Using VASP at the r2SCAN level, we obtain the density and volume per atom for 13 crystals that contain carbon. The table below summarizes them. The formula of each crystal fixes its mean atomic mass, so this column is not a computed result.

| crystal | density (g/cm³) | volume per atom (Å³) | mean atomic mass (u) |
|---|---|---|---|
| Ti3C2 (P-6m2) | 4.1 | 13.5 | 34 |
| HfMoC2 (P4/mmm) | 11.0 | 11.3 | 75 |
| Si5CN8 (Pm) | 3.2 | 9.7 | 19 |
| ZnSb2C (P-4m2) | 6.1 | 21.9 | 80 |
| CsC (CsCl type) | 3.7 | 32.7 | 72 |
| ZnAs2C (P-4m2) | 5.5 | 17.1 | 57 |
| Be2C (antifluorite) | 2.5 | 6.8 | 10 |
| Se2C (Cmce) | 3.0 | 31.1 | 57 |
| Nb2PC (P6_3/mmc) | 7.0 | 13.6 | 57 |
| CdSb2C (I-42d) | 6.4 | 23.8 | 92 |
| SiC2 (P3m1) | 3.2 | 8.9 | 17 |
| Cd3C (Cu3Au type) | 8.3 | 17.5 | 87 |
| SiC (CsCl type) | 3.7 | 9.0 | 20 |

The density and the mean atomic mass largely move together: where the density is higher, the mean atomic mass is usually higher too. Compare HfMoC2 with CdSb2C. The density of HfMoC2 is higher (11.0 g/cm³ against 6.4 g/cm³), while its mean atomic mass is lower (75 u against 92 u). Although the atoms of CdSb2C weigh more than those of HfMoC2, CdSb2C has the lower density. Its atoms occupy more space, 23.8 Å³ against 11.3 Å³, and this outweighs their greater mass. If we separate the 3 crystals that contain silicon from the rest, their mean density is 3.4 g/cm³, against 5.8 g/cm³ for the remainder. HfMoC2 shows the highest density in the table (11.0 g/cm³), while Be2C shows the lowest (2.5 g/cm³).